Crystals of space group Cm: computed effective electron mass, effective hole mass and band gap

In the following table, 11 crystals of space group Cm are compared by their effective electron mass, effective hole mass and band gap, each value calculated with LAK in VASP. The crystal structures had been relaxed beforehand with PBE.

```
crystal,electron mass (mₑ),hole mass (mₑ),band gap (eV)
CaMgC4,0.519,6.512,2.699
Al3InO6,0.382,5.046,3.418
Sc3InO6,0.634,2.721,4.246
ScAlGa2O6,0.368,2.453,3.587
MgZn2O3,0.267,0.856,2.078
ScAlInN3,0.268,0.769,2.412
MgZn6CdO8,0.214,0.681,1.407
HfGeSn2N4,0.519,0.580,1.663
AlGa5N6,0.216,0.511,2.886
Al2Ga2InAs5,0.090,0.206,1.385
Al2InSbAs2,0.103,0.198,1.430
```

The band gap spans from 1.385 eV for Al2Ga2InAs5 up to 4.246 eV for Sc3InO6. On the whole, a larger effective electron mass goes with a larger band gap in this table. Against this trend, HfGeSn2N4 has a larger effective electron mass than AlGa5N6 (0.519 mₑ and 0.216 mₑ), but a band gap that is smaller, 1.663 eV as opposed to 2.886 eV. In the comparison of CaMgC4 with ScAlGa2O6, the tendency is broken once more. Here CaMgC4 has the larger effective electron mass of the two, at 0.519 mₑ against 0.368 mₑ, whereas its band gap of 2.699 eV is smaller than the 3.587 eV of ScAlGa2O6. The 3 crystals that contain scandium have a mean band gap of 3.415 eV, the others one of 2.121 eV.